Each row is one of 11 films with (001) faces that contain oxygen, with its ionisation energy, electron affinity and minimum direct gap as calculated with HSE06 in VASP 6.6.1. These calculations start from structures relaxed earlier with another method, namely PBEsol.

| crystal | crystal structure | film | ionisation energy (eV) | electron affinity (eV) | minimum direct gap (eV) |
|---|---|---|---|---|---|
| ZrGeO4(001) | I4_1/a | 5.3 Å | 8.584 | 3.195 | 5.61 |
| Al2Si2O7(001) | – | 9 Å, Al at the surface | 8.237 | 1.704 | 6.59 |
| AlGaSi2O7(001) | – | 9 Å, Ga at the surface | 7.945 | 2.177 | 5.77 |
| LiAlO2(001) | P4_12_12 | 11.0 Å | 7.510 | 2.012 | 5.50 |
| NaTaO3(001) | Pnma | 10.9 Å | 7.433 | 3.018 | 4.41 |
| TiO2(001) | – | 7 Å, O at the surface | 7.137 | 4.196 | 3.27 |
| CaTiO3(001) | Pnma | 8.0 Å | 7.126 | 3.294 | 3.83 |
| ZrTiO4(001) | P2/c | 7.6 Å | 7.120 | 3.147 | 3.97 |
| Ca2MgO3(001) | – | 14 Å, Mg at the surface | 6.634 | 2.263 | 4.41 |
| Sc2SnSe2O3(001) | – | 10 Å, Se at the surface | 5.848 | 5.085 | 0.76 |
| CaO(001) | – | 14 Å, Ca at the surface | 5.052 | 1.081 | 3.97 |

There's a trend here: go to a larger minimum direct gap and the electron affinity tends to be smaller. Not every pair fits. With 5.61 eV, ZrGeO4(001) has a larger minimum direct gap than CaO(001) (3.97 eV), and still its electron affinity of 3.195 eV is larger than that of CaO(001), 1.081 eV.